**Calculated mean nearest-neighbour distance and surface energy of films that contain niobium**

In this exercise we examine 15 films that contain niobium. The table reports their mean nearest-neighbour distance and surface energy, each calculated with PET-OMat-S as implemented in UPET.

| crystal | crystal structure | film | mean nearest-neighbour distance (Å) | surface energy (J/m²) |
|---|---|---|---|---|
| Nb4C3(11-20) | R-3m | 6.2 Å | 2.111 | 2.82 |
| TiNbCN(110) | P4/mmm | 4.3 Å | 2.107 | 1.25 |
| Nb2PC(11-20) | P6_3/mmc | 4.9 Å | 2.246 | 2.19 |
| LiNbS2(11-20) | P6_3/mmc | 6.7 Å | 2.424 | 1.31 |
| NbWSi4(100) | Cmmm | 4.6 Å | 2.545 | 1.82 |
| Nb4O5(001) | P4_2/nmc | 7.2 Å | 2.065 | 1.66 |
| YNbBe2Si2(11-20) | P-3m1 | 7.5 Å | 2.365 | 1.60 |
| HfNbN2(11-20) | P-6m2 | 9.1 Å | 2.154 | 2.08 |
| NbVN2(11-20) | P3m1 | 6.1 Å | 1.905 | 1.28 |
| Nb4V2C3N3(100) | C2/m | 13.7 Å | 2.092 | 2.11 |
| TiNb3C2N2(11-20) | P-6m2 | 7.6 Å | 2.088 | 2.62 |
| Nb2CN(100) | C2/m | 13.4 Å | 2.166 | 1.07 |
| TaNbP4(010) | Cm | 8.2 Å | 2.426 | 1.69 |
| Nb2Mo3(100) | C2/m | 6.5 Å | 2.613 | 2.56 |
| TaNb2CN2(001) | Immm | 9.4 Å | 2.144 | 1.41 |

In this table, the surface energy and the mean nearest-neighbour distance show no clear relation to each other.